Maximum gap near the Fermi level and distance to the site's neighbours for a set of point defects in crystals that contain gallium

Calculations with PBE, carried out in the unnamed plane-wave code, yielded the maximum gap near the Fermi level and distance to the site's neighbours of the 14 point defects in crystals that contain gallium shown in the table.

```
crystal      crystal structure                                                                 defect  max. gap near the Fermi level (eV)  mean distance to neighbours (Å)
Ga5In2As2P5                R3m                                                               16.7% Se                                0.24                            2.591
GaAlP2                     R3m                                             As-doped, cell of 28 atoms                                0.71                            2.442
Al2Ga3In3N8                 Cm                                             Pb-doped, cell of 32 atoms                                0.29                            2.264
Sc2GaInO6                   Cm                                              N-doped, cell of 30 atoms                                1.38                            1.882
GaP                zinc blende                                                               12.5% Mg                                1.28                            2.464
GaInCdSe4                  I-4                                             Zn-doped, cell of 35 atoms                                1.10                            2.483
Sr6GaN5               P6_3/mcm                                              O-doped, cell of 24 atoms                                0.54                            1.969
Ga3AsP2                     Cm                                                               5.56% Hg                                0.83                            2.530
Ga5InN6                   P3m1                                              C-doped, cell of 36 atoms                                0.87                            1.986
ScGa2N3                 P6_3mc                                                                 25% Cd                                0.43                            2.222
Ga2InP3                     Cm  Ge-doped, −3.6% biaxial strain in the (11-20) plane, cell of 24 atoms                                0.45                            2.464
GaInN2                    R-3m                                             Sc-doped, cell of 28 atoms                                0.81                            2.283
Ga6AsP5                     Cm                                             Sn-doped, cell of 36 atoms                                0.54                            2.603
GaAs               zinc blende                                             Zn-doped, cell of 32 atoms                                0.21                            2.463
```

Among the crystals listed, N-doped Sc2GaInO6 has the largest maximum gap near the Fermi level, at 1.38 eV, and Zn-doped GaAs the smallest, at 0.21 eV. In the present data, the distance to the site's neighbours and the maximum gap near the Fermi level are not related in any evident way.